This page collects density of states near the Fermi level and change in volume per atom for 9 antimony-doped crystals. All values come from PBE calculations in VASP.

```
crystal   crystal structure                      defect  DOS within 0.4 eV of the Fermi level (states/eV per atom)  change in volume (%)
LaIr2As2             P4/nmm  Sb-doped, cell of 30 atoms                                                       0.55                   2.0
NbC             zinc blende  Sb-doped, cell of 32 atoms                                                       0.48                   1.0
MoN                  P6_3mc  Sb-doped, cell of 32 atoms                                                       0.47                   2.9
IrO2               P4_2/mnm  Sb-doped, cell of 24 atoms                                                       0.45                   1.7
CuAuSnBi               P3m1  Sb-doped, cell of 36 atoms                                                       0.39                   0.0
NbMoCN                  R3m  Sb-doped, cell of 28 atoms                                                       0.34                   2.2
Pt4SiGe                Cmmm  Sb-doped, cell of 24 atoms                                                       0.28                   2.4
Si2GeC                 P3m1  Sb-doped, cell of 36 atoms                                                       0.16                   3.6
Si2GeSn                P3m1  Sb-doped, cell of 32 atoms                                                       0.13                   0.3
```

In this table, density of states near the Fermi level and change in volume per atom show no clear relation. Of all crystals in the table, Sb-doped Si2GeC has the largest change in volume per atom (3.6 %) and Sb-doped CuAuSnBi the smallest (0.0 %).